**Films with (100) faces compared by minimum direct gap and mean nearest-neighbour distance**

The table below lists the minimum direct gap and mean nearest-neighbour distance of 8 films with (100) faces, as calculated with PBEsol in VASP.

```
crystal,crystal structure,film,minimum direct gap (eV),mean nearest-neighbour distance (Å)
Ga2InAs2P(100),I-4m2,8.1 Å,1.01,2.43
Sn2SeS(100),Pmn2_1,6.2 Å,0.82,2.56
Zn3Te2Se(100),Imm2,4.2 Å,2.42,2.44
Zn6TeSe3S2(100),C2,11.9 Å,1.63,2.35
ScInN2(100),C2/m,13.7 Å,1.95,2.23
AlGa2P2N(100),Imm2,7.2 Å,0.43,2.11
Al2InAs3(100),I-4m2,4.1 Å,1.72,2.44
SnO2(100),–,"12 Å, O at the surface",1.47,2.04
```

No crystal in the table exceeds Zn3Te2Se(100) in minimum direct gap, which reaches 2.42 eV there, and none falls below AlGa2P2N(100), at 0.43 eV. The minimum direct gap and the mean nearest-neighbour distance of these crystals do not appear to be related in any clear way.